The table lists the volume per atom and density of 8 crystals that contain protactinium. All values were calculated with PBEsol in VASP 6.6.1.

| crystal | structure | volume per atom (Å³) | density (g/cm³) |
|---|---|---|---|
| PaC | rock salt | 15.9 | 12.684 |
| PaInRu2 | Heusler | 18.0 | 12.642 |
| PaO2 | fluorite | 13.1 | 11.143 |
| PaSO | half-Heusler | 17.7 | 8.752 |
| PaBaO3 | cubic perovskite | 17.5 | 7.898 |
| PaS2 | fluorite | 21.9 | 7.474 |
| PaBr4 | I4_1/amd | 30.4 | 6.018 |
| PaCl4 | I4_1/amd | 25.6 | 4.830 |

PaBr4 has the largest volume per atom in the table, at 30.4 Å³. PaO2 has the smallest, at 13.1 Å³. The table shows a tendency. The volume per atom mostly falls as the density grows. PaInRu2 and PaBaO3 form an exception. PaInRu2 has the higher density of the two, with 12.642 g/cm³ against 7.898 g/cm³. Its volume per atom, however, is larger, with 18.0 Å³ against 17.5 Å³. Density equals the mean atomic mass in u divided by the volume per atom in Å³. This ratio times 1.6605 is the density in g/cm³.